In the table, 14 crystals that contain titanium appear with their formation energy, Young's modulus and Debye temperature. Each value was calculated with PET-MAD-S 1.6 in UPET 0.3.1. The calculations said nothing about whether every one of these crystals can be synthesised. Some are known only as predictions.

\begin{tabular}{lrrrr}
\hline
crystal & structure & formation energy (eV/atom) & Young's modulus (GPa) & elastic Debye temperature (K) \\
\hline
TiPdSi2 & P2\_1/m & -0.46 & 88 & 318.68 \\
ZrTiSn2 & Pmn2\_1 & -0.35 & 125 & 309.14 \\
TiSi & Cmmm & -0.54 & 149 & 494.03 \\
Ti2TaNbSi4 & Pmm2 & -0.41 & 173 & 427.29 \\
TiInRu2 & P4/mmm & -0.45 & 217 & 391.23 \\
Ti2V2Si3Ge & Pm & -0.54 & 220 & 561.13 \\
TiTaNb2N4 & R3m & -1.33 & 272 & 507.47 \\
Ti3NbN4 & P4/mmm & -1.77 & 332 & 707.52 \\
TiTa3C3 & R3m & -0.80 & 343 & 479.33 \\
ThTiB4 & Cmmm & -0.77 & 372 & 656.57 \\
Ti2VCN2 & P3m1 & -1.49 & 386 & 829.49 \\
Hf2Ti2CN3 & Cm & -1.77 & 390 & 602.67 \\
HfTi2CN2 & P3m1 & -1.70 & 410 & 677.03 \\
HfTiTa2N4 & Pmm2 & -1.63 & 464 & 585.43 \\
\hline
\end{tabular}

In this set, the Young's modulus ranged from 88 GPa for TiPdSi2 to 464 GPa for HfTiTa2N4. As a rule, though not without exceptions, the crystals with the higher formation energy were those with the lower Young's modulus. For Ti2VCN2 compared with Ti3NbN4, the tendency was reversed. The formation energy was -1.49 eV/atom against -1.77 eV/atom, while the Young's modulus was 386 GPa against 332 GPa, so Ti2VCN2 had the higher formation energy and still the higher Young's modulus. The comparison of Ti2TaNbSi4 and TiPdSi2 gave a further exception. For Ti2TaNbSi4 the formation energy came out higher, at -0.41 eV/atom against -0.46 eV/atom, and the Young's modulus came out higher, at 173 GPa against 88 GPa. The 3 crystals that contain hafnium had a mean Young's modulus of 421 GPa, against 243 GPa for the rest.